# The Fermi velocity and density of crystals of space group P-6m2 that contain antimony

For 6 crystals of space group P-6m2 that contain antimony, the Fermi velocity and density were calculated with PBE using Quantum ESPRESSO 7.5, and the results are collected in the following table.

| crystal | mean Fermi velocity (×10⁵ m/s) | density (g/cm³) |
|---|---|---|
| Mn2SbAs | 3.881 | 7.0 |
| InCo2Sb | 4.112 | 8.4 |
| BaPtSb | 4.835 | 8.3 |
| Cu2BiSb | 7.785 | 9.1 |
| Ag2BiSb | 7.920 | 9.0 |
| InAu2Sb | 9.376 | 11.1 |

In these crystals, a higher Fermi velocity generally goes along with a higher density. The trend does not hold for every pair. For BaPtSb the Fermi velocity is 4.835 ×10⁵ m/s, higher than the 4.112 ×10⁵ m/s of InCo2Sb, but the density of BaPtSb is 8.3 g/cm³, which is lower than the 8.4 g/cm³ found for InCo2Sb. Of the crystals listed, InAu2Sb has the highest density (11.1 g/cm³), while the lowest density belongs to Mn2SbAs (7.0 g/cm³).